We report the defect formation energy and gap between filled and empty levels of 10 point defects in crystals that contain indium. Each value was calculated with PBE, as implemented in GPAW.

| crystal | crystal structure | defect | defect formation energy (eV) | gap between filled and empty levels (eV) |
|---|---|---|---|---|
| Al3InN4 | Pm | N vacancy (site 3 of 4), cell of 31 atoms | 4.001 | 0.000 |
| AlInCu2O4 | Pnnm | In-on-Al antisite, cell of 32 atoms | 3.772 | 0.863 |
| In5SbAsP3 | R3m | In interstitial, cell of 31 atoms | 2.052 | 0.000 |
| In2SbAs | P3m1 | Sb-on-As antisite, cell of 36 atoms | 0.164 | 0.000 |
| Ga3InSb2As2 | P3m1 | Sb-on-As antisite (next to 3 Ga and 1 In), +1.6% biaxial strain in the (0001) plane, cell of 32 atoms | 0.119 | 0.061 |
| AlGaInSb3 | P3m1 | In-on-Al antisite, cell of 24 atoms | 0.081 | 0.000 |
| AlIn2As3 | I-4m2 | Al-on-In antisite, cell of 30 atoms | -0.426 | 0.179 |
| Al2In3As3P2 | R3m | Al-on-In antisite (next to 4 As), cell of 30 atoms | -0.624 | 0.406 |
| InAlN2 | R3m | Al-on-In antisite, cell of 28 atoms | -3.162 | 0.995 |
| ScInO3 | R32 | Sc-on-In antisite, cell of 40 atoms | -4.979 | 2.948 |

- The gap between filled and empty levels mostly decreases as the defect formation energy increases.
- The In-on-Al antisite in AlInCu2O4 departs from this trend. Its defect formation energy is higher than that of the In-on-Al antisite in AlGaInSb3 (3.772 eV against 0.081 eV), yet its gap between filled and empty levels is larger (0.863 eV against 0.000 eV).
- Separating the 4 crystals that contain antimony from the rest gives a mean gap between filled and empty levels of 0.015 eV for this group and 0.898 eV for the remainder.

Each defect is neutral, and its energy refers to exchange of atoms with the pure elements.